# A comparison of lattice parameter a, elastic constant C33 and elastic constant C13 among crystals of space group R3 that contain oxygen

Using PET-MAD-S 1.6 calculations run in UPET, the lattice parameter a, elastic constant C33 and elastic constant C13 were determined for 11 crystals of space group R3 that contain oxygen. The results are shown below.

```
crystal    a (Å)  C33 (GPa)  C13 (GPa)
Mg2VBO6     4.80        249         49
Na2TaVO6    5.37        201         64
GaInO3      5.34        224         78
LuGaO3      5.42        219         79
Cd2WGeO6    5.52        153         81
ScGaO3      5.25        251         85
GaIn2BiO6   5.51        194         92
YGaIn2O6    5.43        218        105
Cd2SiGeO6   5.01        260        108
LuGaIn2O6   5.40        236        114
AlGaIn2O6   5.22        294        121
```

In these crystals, a higher elastic constant C33 generally goes along with a smaller lattice parameter a. Comparing LuGaO3 with Na2TaVO6 shows a departure from the tendency: LuGaO3 has the higher elastic constant C33 (219 GPa versus 201 GPa) but the larger lattice parameter a (5.42 Å versus 5.37 Å). Of the crystals listed, Cd2WGeO6 has the largest lattice parameter a (5.52 Å), while the smallest lattice parameter a belongs to Mg2VBO6 (4.80 Å). The 7 crystals that contain gallium have a mean lattice parameter a of 5.37 Å, while the mean for the remaining crystals is 5.17 Å.